Memo on band gaps of crystals of space group I-42d

The band gaps of 10 crystals of space group I-42d are tabulated below. I obtained them from calculations with LAK, carried out in VASP. The crystal structures were relaxed beforehand with PBE. I derived the mean atomic mass from each formula. It is not an output of the calculations.

| crystal | mean atomic mass (u) | band gap (eV) |
|---|---|---|
| CdGeP2 | 61.75 | 1.50 |
| Ge2SiN4 | 32.77 | 3.27 |
| InAgSe2 | 95.16 | 0.63 |
| LiBO2 | 12.44 | 8.31 |
| LiInTe2 | 94.24 | 2.06 |
| MgGeAs2 | 61.69 | 1.32 |
| HfSi2N4 | 41.53 | 3.58 |
| Hf2SiN4 | 63.01 | 2.21 |
| MgHfN2 | 57.70 | 3.20 |
| GeSe2 | 76.86 | 2.16 |

Band gap and mean atomic mass broadly move in opposite directions. Most crystals with a larger band gap have a lower mean atomic mass. One exception is GeSe2: its band gap is larger than that of MgGeAs2 (2.16 eV against 1.32 eV), yet its mean atomic mass is higher (76.86 u against 61.69 u). I find the largest band gap for LiBO2, 8.31 eV, and the smallest band gap for InAgSe2, 0.63 eV.